## Elastic constant C44, elastic constant C11, elastic constant C33 and bulk modulus for crystals that contain magnesium

Calculated values of elastic constant C44, elastic constant C11, elastic constant C33 and bulk modulus for 8 crystals that contain magnesium follow. Method: SevenNet-0+D3(BJ). Program: SevenNet.

| crystal | structure | C44 (GPa) | C11 (GPa) | C33 (GPa) | bulk modulus (GPa) |
|---|---|---|---|---|---|
| MgCdSe2 | R3m | 14 | 76 | 70.2 | 48.8 |
| Mg2ZnCdS4 | P3m1 | 17 | 89 | 96.4 | 61.5 |
| Mg2Cd2TeSe3 | P3m1 | 10 | 64 | 74.7 | 46.6 |
| MgCdS2 | R3m | 15 | 88 | 96.4 | 58.6 |
| BaSr2MgGe2O8 | P-3m1 | 46 | 155 | 245.3 | 95.2 |
| MgCdTe2 | R3m | 8 | 54 | 53.8 | 38.6 |
| Mg4TeSe3 | P3m1 | 15 | 77 | 67.2 | 47.8 |
| Mg2Zn5Te6S | R3m | 11 | 69 | 76.1 | 46.3 |

A higher elastic constant C11 mostly goes with a higher bulk modulus in this table. One case against the trend: for Mg4TeSe3 the elastic constant C11 is 77 GPa and the bulk modulus is 47.8 GPa, for MgCdSe2 the elastic constant C11 is 76 GPa and the bulk modulus is 48.8 GPa. The higher elastic constant C11 here comes with the lower bulk modulus. Down the group, in the series MgCdS2 58.6 GPa, MgCdSe2 48.8 GPa, MgCdTe2 38.6 GPa, the bulk modulus decreases step by step.

The results do not establish that every crystal can be made. Some of them exist only on paper.